Computed minimum direct gap and density for crystals that contain nitrogen

The table gives the minimum direct gap and density of 18 crystals that contain nitrogen, all of which I computed at the PBE+D3(BJ) level using GPAW.

| crystal | structure | minimum direct gap (eV) | density (g/cm³) |
|---|---|---|---|
| Ta2PdBr3N3 | Cm | 0.900 | 7.57 |
| HfBrN | Pmmn | 2.107 | 7.15 |
| SnNCl | P3m1 | 0.861 | 5.05 |
| HfTiN2Cl2 | P2_1/m | 1.102 | 5.02 |
| NbAlBr2N2 | Pm | 1.949 | 4.94 |
| In2NCl | Pmn2_1 | 1.184 | 4.83 |
| GaAlN2 | P-4m2 | 2.688 | 4.61 |
| GaAlN2 | R3m | 2.562 | 4.61 |
| SiGeN2F2 | Cmmm | 1.908 | 4.49 |
| HfTi3N4Cl4 | Cmm2 | 0.823 | 4.19 |
| Al2GaN3 | I-4m2 | 3.092 | 4.18 |
| TiSnN2Cl2 | Pmm2 | 1.456 | 4.09 |
| VInN2Cl2 | Cm | 1.452 | 3.91 |
| Ti2BrN2Cl | Pmm2 | 0.603 | 3.83 |
| Ca2ZnN2 | I4/mmm | 1.019 | 3.66 |
| ZrTi3N4Cl4 | Cmm2 | 0.835 | 3.48 |
| MoSiN2F4 | Amm2 | 2.392 | 3.26 |
| B4AsN3 | P-6m2 | 0.394 | 2.94 |

No consistent trend links the minimum direct gap to the density among these crystals. At the upper end of the density values lies Ta2PdBr3N3 with 7.57 g/cm³. At the lower end lies B4AsN3 with 2.94 g/cm³.